# Crystals of three elements, effective hole mass and band gap from calculation

For 8 crystals of three elements, effective hole mass and band gap were computed at the rVV10 level using Quantum ESPRESSO and are summarized in the table. Input structures were relaxed with PBEsol in a separate step. Mean atomic masses are derived from the formulae and do not result from the calculations.

| crystal | structure | hole mass (mₑ) | mean atomic mass (u) | band gap (eV) |
|---|---|---|---|---|
| GaIn2P3 | I-4m2 | 0.141 | 65.38 | 0.7 |
| Be4Te3Se | P-4m2 | 0.301 | 62.23 | 1.8 |
| HfTiO4 | R-3m | 0.657 | 48.39 | 1.6 |
| KLaS2 | R-3m | 0.768 | 60.53 | 2.5 |
| KBrO3 | R3m | 1.383 | 33.40 | 3.6 |
| YNbO4 | P-4m2 | 1.403 | 40.97 | 1.7 |
| SrWO4 | I4_1/a | 2.429 | 55.91 | 4.5 |
| LaYO3 | P-3m1 | 8.568 | 55.16 | 3.9 |

Among the listed crystals, band gap is largest for SrWO4 (4.5 eV) and smallest for GaIn2P3 (0.7 eV). Crystals with a larger effective hole mass tend to have a larger band gap. Compared with KLaS2, YNbO4 has a larger effective hole mass (1.403 mₑ against 0.768 mₑ), while its band gap is smaller (1.7 eV against 2.5 eV).